**Crystals of four elements: elastic constant C13, elastic constant C11 and density**

Set out below are the elastic constant C13, elastic constant C11 and density of 21 crystals of four elements. Every value was calculated with MACE, using MACE-MPA-0.

| crystal | C13 (GPa) | C11 (GPa) | density (g/cm³) |
|---|---|---|---|
| ZrTaNb4N6 (P3m1) | 224.6 | 628.5 | 9.05 |
| ZrTi2NbN4 (P4mm) | 143.7 | 436.7 | 6.50 |
| Ti2NbMoN4 (P4/mmm) | 120.0 | 417.8 | 6.98 |
| Hf2Mo2CN3 (P3m1) | 169.8 | 405.1 | 11.04 |
| TaNb3P3C (R3m) | 121.0 | 305.0 | 7.85 |
| Ba2TaNbO6 (P4/mmm) | 93.1 | 297.3 | 7.52 |
| SrTi2PbO6 (I4mm) | 71.9 | 279.9 | 6.35 |
| TiWSi2Ge2 (P4mm) | 69.5 | 230.2 | 8.20 |
| LaCd2SbO6 (R-3) | 81.6 | 228.8 | 6.63 |
| Ca2InAuO4 (P4/mmm) | 5.9 | 216.2 | 6.53 |
| La2MoN2O2 (P-6m2) | 61.9 | 188.9 | 6.33 |
| Nb2NiRuSi2 (R-3m) | 108.3 | 169.9 | 6.96 |
| LaAlPt2Si (P4/nmm) | 87.2 | 161.2 | 10.09 |
| CaPbC2O6 (R-3) | 51.6 | 131.4 | 4.37 |
| Be2GeSnSb4 (I-4) | 48.3 | 78.2 | 5.31 |
| Ga4InSb4P (I-4) | 39.0 | 77.6 | 5.28 |
| Sr2SnBiP2 (P4mm) | 18.5 | 68.7 | 5.17 |
| Cd3TeSeS (P3m1) | 26.5 | 61.2 | 5.15 |
| Cd2Hg2TeS3 (P3m1) | 27.9 | 59.9 | 6.03 |
| Cs2Mg3SeN2 (P6/mmm) | −0.4 | 52.0 | 2.71 |
| Na2Mn2BiAs (P4mm) | 19.8 | 51.8 | 5.22 |

A higher density tends to accompany a higher elastic constant C13 in this table. Compare TiWSi2Ge2 with ZrTi2NbN4: the density is higher for TiWSi2Ge2 (8.20 g/cm³, against 6.50 g/cm³), whereas the elastic constant C13 is lower (69.5 GPa, against 143.7 GPa). Another case of this kind concerns Ca2InAuO4 and CaPbC2O6. Although the density of Ca2InAuO4 is higher (6.53 g/cm³, as opposed to 4.37 g/cm³ for CaPbC2O6), its elastic constant C13 is lower, namely 5.9 GPa against 51.6 GPa.